### Density of states near the Fermi level, change in volume per atom and distance to the site's neighbours of point defects in crystals that contain aluminium

For this table I ran VASP 6.6.1 with GAM on 6 point defects in crystals that contain aluminium and took their density of states near the Fermi level, change in volume per atom and distance to the site's neighbours from the output.

```
crystal   crystal structure                      defect  DOS within 0.4 eV of the Fermi level (states/eV per atom)  change in volume (%)  mean distance to neighbours (Å)
Al5Mo                  R-3c  Hg-doped, cell of 48 atoms                                                        0.2                 1.144                           2.8258
Al10WMo                P312  Cd-doped, cell of 36 atoms                                                        0.2                 1.420                           2.8126
Al2Pt          antifluorite  Sn-doped, cell of 48 atoms                                                        0.4                 1.429                           2.7869
AlNi              CsCl type  Bi-doped, cell of 32 atoms                                                        0.4                 5.582                           2.7526
TiAlCu2             Heusler                     12.5% V                                                        0.6                −0.229                           2.6259
AlCo2Si2              P-3m1  Cd-doped, cell of 45 atoms                                                        0.4                 1.517                           2.4476
```

I see a general trend: a larger distance to the site's neighbours usually comes with a lower density of states near the Fermi level. An exception I noticed is TiAlCu2 with 12.5% V: its distance to the site's neighbours of 2.6259 Å is above the 2.4476 Å of Cd-doped AlCo2Si2, but its density of states near the Fermi level, 0.6 states/eV per atom, is higher than the 0.4 states/eV per atom I get for Cd-doped AlCo2Si2. Hg-doped Al5Mo comes out on top in distance to the site's neighbours at 2.8258 Å, while Cd-doped AlCo2Si2 sits at the bottom with 2.4476 Å.